Crystals of space group R3m: calculated formation energy, density and minimum direct gap

The table contains 9 crystals of space group R3m. For each crystal it shows the formation energy, density and minimum direct gap, calculated with HSE06 in the unnamed code.

| crystal | formation energy (eV/atom) | density (g/cm³) | minimum direct gap (eV) |
|---|---|---|---|
| MgGaInS4 | -0.87 | 3.71 | 1.84 |
| ZnAl4As4Se | -0.67 | 3.99 | 2.44 |
| AlGaIn2P4 | -0.45 | 4.06 | 1.79 |
| KNbO3 | -2.60 | 4.61 | 4.88 |
| MgGaInSe4 | -0.79 | 4.80 | 0.49 |
| Zn2Cd3Te3S2 | -0.63 | 5.28 | 0.80 |
| MgGaInO4 | -2.08 | 5.59 | 3.93 |
| InHgPSe | -0.34 | 6.46 | 0.59 |
| InAgSeS | -0.45 | 6.49 | 0.66 |

The table shows a tendency for the formation energy to decrease as the minimum direct gap increases. Some crystals do not fit this tendency. The tendency does not hold for AlGaIn2P4 and MgGaInSe4. For AlGaIn2P4, the minimum direct gap is 1.79 eV and the formation energy is -0.45 eV/atom. For MgGaInSe4, they are 0.49 eV and -0.79 eV/atom. So AlGaIn2P4 has the larger minimum direct gap but the higher formation energy. The series MgGaInO4 -2.08 eV/atom, MgGaInS4 -0.87 eV/atom, MgGaInSe4 -0.79 eV/atom differs in one element only, which moves down a group of the periodic table. Along the series the formation energy increases at every step. The 4 crystals that contain selenium have a mean formation energy of -0.56 eV/atom. The mean for the other crystals is -1.33 eV/atom.